This brief covers 9 crystals of space group I4/mmm. Their Fermi velocity and density of states near the Fermi level, as listed in the table, were calculated with revPBE in GPAW. The structures used here are those obtained from an earlier relaxation with PBEsol. Mean atomic mass is included as a quantity fixed by the formula, independent of the calculations.

```
crystal	mean Fermi velocity (×10⁵ m/s)	mean atomic mass (u)	DOS within 0.2 eV of the Fermi level (states/eV per atom)
TiH2	2.6	17	0.37
RbO2	1.0	39	1.89
RbS2	2.4	50	1.13
RbSe2	2.8	81	1.02
Nb2CuRu	4.5	88	0.77
CuRuW2	3.4	133	0.82
BeAu2	11.1	134	0.24
ZrAu2	2.4	162	0.54
InAu3	11.0	176	0.30
```

- Among the crystals listed, BeAu2 has the highest Fermi velocity (11.1 ×10⁵ m/s) and RbO2 the lowest (1.0 ×10⁵ m/s).
- The table shows density of states near the Fermi level and Fermi velocity moving in opposite directions: where the density of states near the Fermi level is higher, the Fermi velocity is mostly lower.
- RbSe2 and ZrAu2 run against this tendency. The density of states near the Fermi level of RbSe2 is higher (1.02 states/eV per atom against 0.54 states/eV per atom), yet its Fermi velocity is higher (2.8 ×10⁵ m/s against 2.4 ×10⁵ m/s).
- Along RbO2 1.0 ×10⁵ m/s, RbS2 2.4 ×10⁵ m/s, RbSe2 2.8 ×10⁵ m/s, the Fermi velocity rises consistently as the varying element descends its group.
- A mean Fermi velocity of 8.2 ×10⁵ m/s is found for the 3 entries that contain gold, as against 2.8 ×10⁵ m/s for the others.